Crystals that contain germanium and their net spin moment per atom and mean nearest-neighbour distance

For 9 crystals that contain germanium, the net spin moment per atom and mean nearest-neighbour distance were calculated with PBEsol using the unnamed plane-wave code and are given below. The column of mean atomic mass is taken from the formulae and does not depend on the calculations.

| crystal | net moment per atom (μB) | mean atomic mass (u) | mean nearest-neighbour distance (Å) |
|---|---|---|---|
| MnRh2Ge (Heusler) | 1.17 | 83.3 | 2.60 |
| FeCoRuGe (F-43m) | 1.13 | 72.1 | 2.51 |
| MnAlGe (P4/nmm) | 0.59 | 51.5 | 2.51 |
| MnReGe2 (P2_1) | 0.45 | 96.6 | 2.41 |
| MnCoGe2 (P6/mmm) | 0.43 | 64.8 | 2.42 |
| ZnCuGe2O6 (R3) | 0.10 | 37.0 | 1.90 |
| V5Ni4Pt4Ge3 (Pm) | 0.07 | 93.0 | 2.48 |
| TiCo6Si3Ge3 (P3m1) | 0.00 | 54.1 | 2.37 |
| FeCu2GeSe4 (I-42m) | 0.00 | 71.4 | 2.38 |

Crystals that contain manganese, 4 in number, average 0.66 μB in net spin moment per atom, while the remaining crystals average 0.26 μB. A larger net spin moment per atom is in general accompanied by a larger mean nearest-neighbour distance. One departure is seen for MnReGe2, whose net spin moment per atom of 0.45 μB is larger than the 0.07 μB of V5Ni4Pt4Ge3, while its mean nearest-neighbour distance of 2.41 Å is smaller than the 2.48 Å of V5Ni4Pt4Ge3. A similar exception is presented by ZnCuGe2O6 in comparison with FeCu2GeSe4. Although a larger net spin moment per atom is computed for ZnCuGe2O6 (0.10 μB, against 0.00 μB for FeCu2GeSe4), a mean nearest-neighbour distance of 1.90 Å is obtained, which is smaller than the value of 2.38 Å for FeCu2GeSe4. It cannot be concluded from these calculations that all of the crystals can be made. Some exist only on paper.